Calculations with RPBE in the unnamed plane-wave code gave volume per atom, density and lattice parameter c for 7 crystals of space group R-3m. The table collects the results. Unlike the other columns, the mean atomic mass follows directly from the formula.

```
crystal,volume per atom (Å³),mean atomic mass (u),density (g/cm³),c (Å)
Bi,39.0,209.0,8.889,12.79
Sb,33.3,121.8,6.066,11.94
CoMo,13.6,77.4,9.424,13.05
Zr2CN,12.8,52.1,6.760,16.22
V2CN,9.1,32.0,5.867,14.44
Ti2CN,10.1,30.4,5.027,14.98
LiAlO2,8.5,16.5,3.211,14.55
```

Of the crystals in the table, Bi has the largest volume per atom, at 39.0 Å³. The smallest volume per atom belongs to LiAlO2, at 8.5 Å³. A higher mean atomic mass mostly goes with a larger volume per atom. This is a tendency, not a strict rule. One exception is V2CN. Its mean atomic mass of 32.0 u exceeds the 30.4 u of Ti2CN. Its volume per atom, 9.1 Å³, is nevertheless smaller than the 10.1 Å³ of Ti2CN.

The volumes here come from RPBE. They are usually slightly too large, so the densities are slightly too low.